Below are the calculated formation energy, volume per atom, product of resistivity and mean free path and Drude plasma energy of 6 crystals that contain aluminium. The calculations used PBEsol as implemented in Quantum ESPRESSO 7.5.

| crystal | formation energy (eV/atom) | volume per atom (Å³) | resistivity × mean free path (×10⁻¹⁶ Ω m²) | Drude plasma energy (eV) |
|---|---|---|---|---|
| Al2Cu (P-3m1) | -0.1008 | 14.28 | 10.02 | 7.56 |
| Al3NiPt (P3m1) | -0.7864 | 14.73 | 15.67 | 5.35 |
| Al3CuRu2 (P4/mmm) | -0.5594 | 13.11 | 12.67 | 5.16 |
| TiAlRu2 (Heusler) | -0.7335 | 13.66 | 8.02 | 4.92 |
| AlNi3 (Cu3Au type) | -0.4304 | 10.90 | 9.66 | 4.35 |
| TaAlCoRu (P4mm) | -0.4790 | 13.61 | 13.82 | 3.67 |

As a rule, though not without exceptions, the Drude plasma energy is higher for crystals whose volume per atom is larger. A departure from this pattern is seen for Al3NiPt and Al2Cu. Their volumes per atom are 14.73 Å³ and 14.28 Å³, so Al3NiPt has the larger volume per atom, but the Drude plasma energies are 5.35 eV and 7.56 eV, so the Drude plasma energy of Al3NiPt is lower.